This entry collects maximum shift of a host atom and maximum gap near the Fermi level for 10 point defects in crystals that contain phosphorus. The values come from PBE calculations carried out in VASP.

| crystal | crystal structure | defect | max. shift of a host atom (Å) | max. gap near the Fermi level (eV) |
|---|---|---|---|---|
| Al3As2P | I-4m2 | Al interstitial, cell of 31 atoms | 0.17 | 1.2 |
| AlGa2In3P6 | P3m1 | Ga-on-In antisite (site 3 of 3), cell of 36 atoms | 0.17 | 0.7 |
| Ca3PI3 | Pm-3m | I vacancy, cell of 27 atoms | 0.12 | 0.7 |
| AlGa3P4 | Pmm2 | P-on-Ga antisite (site 2 of 2), cell of 32 atoms | 0.07 | 0.7 |
| GaIn3P4 | P-43m | In-on-Ga antisite, cell of 32 atoms | 0.15 | 0.7 |
| AlGa5P6 | P3m1 | P-on-Ga antisite (site 2 of 5), cell of 36 atoms | 0.08 | 0.4 |
| InP | zinc blende | P interstitial, cell of 33 atoms | 0.89 | 0.4 |
| AlInP2 | P3m1 | Al-on-P antisite (next to 4 Al), cell of 32 atoms | 0.16 | 0.4 |
| AsPTe3 | – | P vacancy, sheet, cell of 29 atoms | 0.47 | 0.4 |
| Ga4As3P | P-43m | Cu interstitial, cell of 33 atoms | 0.07 | 0.4 |

Within this set, the maximum gap near the Fermi level and the maximum shift of a host atom vary largely independently of each other.